This entry collects net spin moment per atom, work function and density of states near the Fermi level of 11 films that contain iron. We calculated everything with r2SCAN+rVV10, using VASP. The crystal structures were relaxed beforehand with PBEsol.

| crystal | crystal structure | film | net moment per atom (μB) | work function (eV) | DOS within 0.2 eV of the Fermi level (states/eV per atom) |
|---|---|---|---|---|---|
| Fe4Co(001) | I4/mmm | 14.1 Å | 2.57 | 3.85 | 0.69 |
| MnFeNi(110) | I4mm | 5.2 Å | 2.54 | 4.42 | 0.65 |
| AlFe3(111) | Cu3Au type | 6.2 Å | 1.89 | 4.87 | 0.65 |
| Fe3Ge(111) | Cu3Au type | 8.3 Å | 1.88 | 4.72 | 0.69 |
| FeW3(110) | Fm-3m | 8.7 Å | 0.52 | 4.94 | 0.85 |
| Fe2B(101) | I4/mcm | 8.0 Å | 1.59 | 4.26 | 0.43 |
| Fe3NiPd(001) | – | 13 Å, Pd at the surface | 1.91 | 4.54 | 0.61 |
| FePd(10-10) | NiAs type | 7.0 Å | 1.69 | 4.91 | 0.74 |
| Fe2PdPt(100) | I4/mmm | 3.8 Å | 1.87 | 4.73 | 0.72 |
| Fe3Pd(111) | Cu3Au type | 4.2 Å | 2.38 | 4.65 | 1.07 |
| FeSb2(010) | Pnnm | 9.6 Å | 0.54 | 4.87 | 0.56 |

There is a general tendency for a larger net spin moment per atom to come with a smaller work function. AlFe3(111) and Fe2B(101) don't fit this. The net spin moment per atom of AlFe3(111) is larger (1.89 μB vs. 1.59 μB), but its work function of 4.87 eV is larger than the 4.26 eV of Fe2B(101). Of all crystals in the table, FeW3(110) has the largest work function (4.94 eV) and Fe4Co(001) the smallest work function (3.85 eV).